## Calculated volume per atom and maximum atomic spin moment of crystals that contain lithium

This table gives volume per atom and maximum atomic spin moment for 12 crystals that contain lithium. None of these values are measured. They come from PBE+U calculations carried out in VASP. The mean atomic mass in the table is not a result of the calculations. It follows directly from the formula.

| crystal | structure | volume per atom (Å³) | max. spin moment of an atom (μB) | mean atomic mass (u) |
|---|---|---|---|---|
| Li4CoF7 | I-4m2 | 12.2 | 3.3 | 18.31 |
| LiAlNiF6 | P321 | 10.4 | 1.9 | 22.96 |
| K2LiV3F12 | R-3m | 16.0 | 1.9 | 25.89 |
| Na2LiCr4O8 | Pmmn | 11.1 | 2.9 | 25.93 |
| LiCoAsO4 | Pnma | 11.3 | 2.7 | 29.26 |
| Li2Mn2Ge2O7 | Ama2 | 14.6 | 4.6 | 29.31 |
| LiV2InO7 | C2 | 13.9 | 0.0 | 30.51 |
| LiNiMo2O8 | C2/c | 11.2 | 1.8 | 32.13 |
| Li4Mn5Sn3O16 | Cm | 11.4 | 4.6 | 32.66 |
| Rb2LiNiF6 | Fm-3m | 14.2 | 2.3 | 35.06 |
| LiV2BiO7 | P2_1 | 16.5 | 0.0 | 39.07 |
| LiGdO2 | Pnma | 13.2 | 6.8 | 49.05 |

The 3 crystals that contain vanadium have a mean maximum atomic spin moment of 0.6 μB, compared with 3.4 μB for the others. Knowing the maximum atomic spin moment of a crystal in this table tells you little about its volume per atom.